Computed volume per atom, shear modulus, elastic constant C44 and transverse speed of sound for crystals of space group P4/mmm

We ran PBEsol in VASP on 6 crystals of space group P4/mmm. What came out is the volume per atom, shear modulus, elastic constant C44 and transverse speed of sound you see in the table.

| crystal | volume per atom (Å³) | shear modulus (GPa) | C44 (GPa) | transverse speed of sound (km/s) |
|---|---|---|---|---|
| ZrSiCN | 11.0 | 157.1 | 102 | 5.4 |
| AlCuIr2 | 13.0 | 107.6 | 158 | 2.7 |
| Fe6CoPt | 11.8 | 90.2 | 133 | 2.9 |
| Mn2FeNi | 11.2 | 82.9 | 139 | 3.2 |
| HfIr | 16.9 | 67.8 | 72 | 1.9 |
| LiPb | 21.6 | 14.7 | 17 | 1.3 |

Order by the volume per atom, and the transverse speed of sound runs in exactly the reverse order. For the volume per atom, the two ends are LiPb at 21.6 Å³ and ZrSiCN at 11.0 Å³.